We calculated the Young's modulus, bulk modulus and volume per atom of 14 crystals that contain germanium with MACE-MPA-0, using MACE, and the results are collected in the following table.

| crystal | structure | Young's modulus (GPa) | bulk modulus (GPa) | volume per atom (Å³) |
|---|---|---|---|---|
| Mn3GaFe3Ge | P4mm | 136.3 | 108 | 12.42 |
| Ni3Ru5Si2Ge2 | Pm | 168.1 | 210 | 12.75 |
| In2SiGeO7 | C2/m | 134.2 | 127 | 12.95 |
| NiGe | NiAs type | 100.9 | 129 | 14.29 |
| MgGe2B2 | Pnnm | 106.8 | 88 | 14.83 |
| MnFe5Ge2Sn2 | Cm | 118.4 | 82 | 15.08 |
| Mo3Ge | Pm-3n | 253.7 | 269 | 15.32 |
| Ir4SiGe3 | Cm | 190.0 | 169 | 16.04 |
| Ta12Ga3Ge | Fm-3 | 179.5 | 122 | 16.67 |
| Ge2Sn | P6/mmm | 21.4 | 58 | 22.16 |
| Si16Ge2SnPb | Pm | 95.0 | 75 | 22.26 |
| Zn2Cu4GeSnSe8 | C2 | 59.4 | 56 | 23.29 |
| Ge7SnPb4 | Cm | 35.6 | 37 | 30.16 |
| GaAuGeTe3Se | P1 | 34.8 | 25 | 30.55 |

The highest Young's modulus in the table is that of Mo3Ge, at 253.7 GPa, whereas Ge2Sn, at 21.4 GPa, has the lowest. Crystals with a higher bulk modulus tend to have a higher Young's modulus as well. An exception is NiGe: its bulk modulus (129 GPa) is higher than that of Mn3GaFe3Ge (108 GPa), yet its Young's modulus (100.9 GPa) is lower than that of Mn3GaFe3Ge (136.3 GPa). A further exception is found for Ge2Sn and Ge7SnPb4. Although Ge2Sn has the higher bulk modulus (58 GPa against 37 GPa), its Young's modulus is lower than that of Ge7SnPb4 (21.4 GPa against 35.6 GPa). For the 5 crystals that contain tin, the mean Young's modulus amounts to 66.0 GPa. The remaining crystals average 144.9 GPa.